Computed formation energy and volume per atom, crystals of space group P-6m2

For 13 crystals of space group P-6m2, the formation energy and volume per atom below were calculated with MACE-MPA-0+D3(BJ) in MACE.

| crystal | formation energy (eV/atom) | volume per atom (Å³) |
|---|---|---|
| AlInTe2 | −0.275 | 32.83 |
| GaSe | −0.604 | 24.58 |
| GaInS2 | −0.656 | 24.08 |
| Mg2PBr | −0.805 | 23.71 |
| WTeSe | −0.312 | 22.37 |
| Mo2TeS3 | −0.763 | 19.05 |
| Y5GaN6 | −1.459 | 16.09 |
| Al2PN | −0.105 | 15.68 |
| YSc2AlO6 | −3.409 | 12.39 |
| B4AsN3 | 0.129 | 11.98 |
| MgZnO2 | −2.201 | 11.27 |
| AlGaB2N4 | −0.215 | 10.87 |
| MgGa2SiO6 | −2.204 | 10.27 |

B4AsN3 has the highest formation energy in the table, 0.129 eV/atom. YSc2AlO6 has the lowest formation energy, −3.409 eV/atom. In this table, formation energy and volume per atom show no clear relation. Split the table: 3 crystals contain oxygen, with a mean formation energy of −2.605 eV/atom. The others average −0.507 eV/atom.